We calculated the formation energy, density and mean nearest-neighbour distance of 9 crystals of space group Cm that contain phosphorus with PET-OMat-S in UPET. The table collects the results.

<table>
<tr><th>crystal</th><th>formation energy (eV/atom)</th><th>density (g/cm³)</th><th>mean nearest-neighbour distance (Å)</th></tr>
<tr><td>Al6SbAs4P</td><td>−0.43</td><td>3.531</td><td>2.4607</td></tr>
<tr><td>Al2GaSbP2</td><td>−0.38</td><td>3.607</td><td>2.4311</td></tr>
<tr><td>AlInB4P3N3</td><td>−0.23</td><td>3.935</td><td>1.7803</td></tr>
<tr><td>AlGa5As3P3</td><td>−0.39</td><td>4.308</td><td>2.4095</td></tr>
<tr><td>Ga5SbAs2P4</td><td>−0.21</td><td>4.456</td><td>2.4187</td></tr>
<tr><td>AlGaIn2As2P2</td><td>−0.32</td><td>4.466</td><td>2.4683</td></tr>
<tr><td>AlIn3As2P2</td><td>−0.30</td><td>4.587</td><td>2.5059</td></tr>
<tr><td>AlGa4InAs5P</td><td>−0.34</td><td>4.729</td><td>2.4684</td></tr>
<tr><td>AlIn6As5P2</td><td>−0.26</td><td>4.925</td><td>2.5744</td></tr>
</table>

In general, the mean nearest-neighbour distance is larger for crystals whose density is higher. Against this tendency, AlGa5As3P3 has a higher density than Al6SbAs4P (4.308 g/cm³ and 3.531 g/cm³) and still a smaller mean nearest-neighbour distance (2.4095 Å and 2.4607 Å). The mean density is 3.865 g/cm³ for the 3 crystals that contain antimony and 4.492 g/cm³ for the others. The density is highest for AlIn6As5P2 (4.925 g/cm³) and lowest for Al6SbAs4P (3.531 g/cm³).